Table of band gaps: crystals that contain selenium

This table holds calculated band gaps for 14 crystals that contain selenium. The method is HSE06, and the program is VASP. Before these calculations, each structure was relaxed with PBE. The mean atomic mass is derived from the formula alone. Such calculations say nothing about whether every one of these crystals can be made, and some have been described only on paper.

| crystal | mean atomic mass (u) | band gap (eV) |
|---|---|---|
| Al2SeO2 (I4/mmm) | 33 | 0.000 |
| SiSe2 (I-42d) | 62 | 3.402 |
| Li2Sb2Se3S (Pm) | 66 | 0.343 |
| Mg2CdSe3 (P-3m1) | 66 | 1.718 |
| KNbCu2Se4 (Ama2) | 72 | 2.317 |
| GaAgSeS (Pc) | 72 | 1.498 |
| ZnSe (rock salt) | 72 | 0.000 |
| Zn3CdSe4 (P-43m) | 78 | 1.972 |
| Y2MnSe4 (spinel) | 78 | 1.638 |
| TaNbSe5 (Pm) | 96 | 0.000 |
| MgPb2SeS2 (Imm2) | 97 | 1.256 |
| SnPb3Se2S2 (Cmmm) | 120 | 0.416 |
| Pb4SeS3 (R-3m) | 125 | 0.958 |
| Cd2HgTe2Se (P3m1) | 127 | 0.582 |

Here band gap says little about mean atomic mass.